## Table of density, volume per atom and lattice parameter c for crystals of space group C2/c that contain carbon

The table lists the density, volume per atom and lattice parameter c of 16 crystals of space group C2/c that contain carbon, calculated with PBE in VASP. Unlike the other columns, the mean atomic mass was derived from the chemical formula rather than from the calculations.

```
crystal,density (g/cm³),volume per atom (Å³),c (Å),mean atomic mass (u)
SrC2,3.15,19.61,7.8954,37.2
CaC2,2.18,16.30,7.4494,21.4
CO2,3.05,7.97,7.3279,14.7
K2CO3,2.31,16.54,6.9863,23.0
Ag2CO3,5.02,15.20,6.2571,46.0
NaLiC2,1.49,15.05,6.1265,13.5
Zr2CN,6.86,12.61,5.7020,52.1
HfNbC2,10.35,11.84,5.5855,73.9
ZrTa2C3,11.52,11.75,5.5651,81.5
HfTaMoC3,12.00,11.33,5.4989,81.9
HfTaWC3,14.17,11.31,5.4957,96.6
TaNb2C3,9.91,11.25,5.4891,67.1
Ta2NbC3,12.08,11.24,5.4869,81.8
Ta3NbC4,12.63,11.24,5.4864,85.5
HfTaVC3,11.25,10.98,5.4540,74.4
SiC,3.03,10.97,5.2704,20.0
```

The lattice parameter c was largest for SrC2 (7.8954 Å) and smallest for SiC (5.2704 Å). The lattice parameter c tended to be larger where the volume per atom was larger, with some exceptions. An exception was HfTaMoC3, whose volume per atom of 11.33 Å³ exceeded the 7.97 Å³ of CO2, while its lattice parameter c of 5.4989 Å was smaller than the 7.3279 Å of CO2. Averaged over the 7 crystals that contain tantalum, the lattice parameter c was 5.4966 Å, whereas the average over the rest was 6.5112 Å.